Electron affinity and minimum direct gap of films with (010) faces

The table lists the electron affinity and minimum direct gap of 10 films with (010) faces. All values were calculated with PBE+D3(BJ) in GPAW 26.7.0. Before these calculations, all structures had been relaxed with PBE.

\begin{tabular}{lrrrr}
\hline
crystal & crystal structure & film & electron affinity (eV) & minimum direct gap (eV) \\
\hline
Al2GaP3(010) & Cc & 5.8 Å & 5.129 & 0.471 \\
Hg3TeSe2(010) & Imm2 & 6.8 Å & 4.513 & 0.568 \\
GeSnO4(010) & P2\_12\_12 & 7.7 Å & 6.026 & 1.165 \\
NaBiS2(010) & Fdd2 & 8.8 Å & 3.783 & 1.223 \\
SnSiO4(010) & Cmmm & 13.0 Å & 5.865 & 1.335 \\
Ga3SbAsP(010) & Cm & 4.1 Å & 3.758 & 1.614 \\
Cu2ICl(010) & Pmc2\_1 & 7.0 Å & 2.724 & 1.659 \\
SiGeN2O(010) & Cc & 11.4 Å & 4.030 & 2.426 \\
Li2AgBr3(010) & C2/m & 18.0 Å & 3.303 & 2.438 \\
ZnSiN2(010) & Pna2\_1 & 9.5 Å & 3.628 & 2.611 \\
\hline
\end{tabular}

Crystals with a larger minimum direct gap mostly have a smaller electron affinity. This is a tendency, not a strict rule. An exception appears with GeSnO4(010) and Al2GaP3(010). Of the two, GeSnO4(010) has the larger minimum direct gap: 1.165 eV versus 0.471 eV. Its electron affinity, however, is larger: 6.026 eV versus 5.129 eV.

SnSiO4(010) and Hg3TeSe2(010) give another counterexample. Here SnSiO4(010) has a larger minimum direct gap than Hg3TeSe2(010), at 1.335 eV versus 0.568 eV. But the electron affinity of SnSiO4(010) is larger, at 5.865 eV versus 4.513 eV. The mean electron affinity is 5.307 eV for the 3 crystals that contain oxygen. It is 3.834 eV for the others.